Comparison of volumes per atom across crystals of space group Cm

For 12 crystals of space group Cm, the volumes per atom were calculated with PBE, using VASP, and the results are collected in the following table. Unlike the other columns, the mean atomic mass is obtained from the formula alone and was not calculated.

```
crystal      volume per atom (Å³)  mean atomic mass (u)
Si7Ge                       20.81                    34
CaF                         22.17                    30
Ga4AsP3                     21.55                    56
Be3Br                       15.48                    27
Al3B2N5                     12.41                    17
Zr3AlN3                     13.05                    49
Al2InAs3                    25.44                    66
SiC7                         6.95                    14
Zn9BeCd2S12                 20.58                    50
Ti7Si16                     14.76                    34
Al2BP3                      17.80                    26
In6O                        24.81                   101
```

Of the crystals listed, Al2InAs3 has the largest volume per atom (25.44 Å³), while SiC7 has the smallest volume per atom (6.95 Å³). The mean atomic mass and the volume per atom are seen to rise together in most cases, so that crystals with a higher mean atomic mass tend to show a larger volume per atom. Exceptions do occur. For Zr3AlN3, a mean atomic mass of 49 u is found together with a volume per atom of 13.05 Å³, and for CaF, a mean atomic mass of 30 u together with a volume per atom of 22.17 Å³. Thus Zr3AlN3 has the higher mean atomic mass, but its volume per atom is smaller. Likewise, the tendency is not followed by Ti7Si16 and Al2BP3. For Ti7Si16, a mean atomic mass of 34 u is found, against 26 u for Al2BP3, while the volume per atom of Ti7Si16 (14.76 Å³) is smaller than that of Al2BP3 (17.80 Å³).

PBE usually gives volumes slightly larger than measured, and so densities slightly too low.